**Calculated maximum atomic spin moment, change in volume per atom and substitution energy for point defects in crystals that contain silicon**

Here are the maximum atomic spin moment, change in volume per atom and substitution energy I got for 9 point defects in crystals that contain silicon. All values were calculated in the unnamed code with PBEsol.

```
crystal,crystal structure,defect,max. spin moment of an atom (μB),change in volume (%),substitution energy (eV)
FeCo2Si,Heusler,"Rh-doped, cell of 32 atoms",2.73,1.25,0.10
YScSi2O7,C2,"Sb-doped, cell of 33 atoms",0.21,2.88,6.53
CePd2Si2,I4/mmm,"Al-doped, −1.6% biaxial strain in the (001) plane, cell of 25 atoms",0.18,0.68,0.67
CsEuSi4,Pmmm,"Al-doped, cell of 24 atoms",6.63,0.73,0.61
SmMn2Si2,I4/mmm,"As-doped, cell of 25 atoms",5.38,0.25,-0.54
NbNiSi,half-Heusler,"Mn-doped, cell of 24 atoms",3.58,-0.83,-0.03
Si2GeO6,C2,"Bi-doped, cell of 36 atoms",0.15,3.49,3.70
ZrTiCoSi2,I-4m2,"Nb-doped, cell of 25 atoms",0.64,-1.13,1.47
ThCr2Si2,I4/mmm,"Ta-doped, cell of 25 atoms",1.84,-4.54,2.55
```

The maximum atomic spin moment ranged from 0.15 μB for Bi-doped Si2GeO6 up to 6.63 μB for Al-doped CsEuSi4. Crystals with a larger maximum atomic spin moment mostly had a lower substitution energy. One exception was Al-doped CsEuSi4: its maximum atomic spin moment was larger than that of Mn-doped NbNiSi (6.63 μB against 3.58 μB), yet its substitution energy was higher (0.61 eV against -0.03 eV). The defects were neutral, and their energies were for atoms exchanged with the pure elements.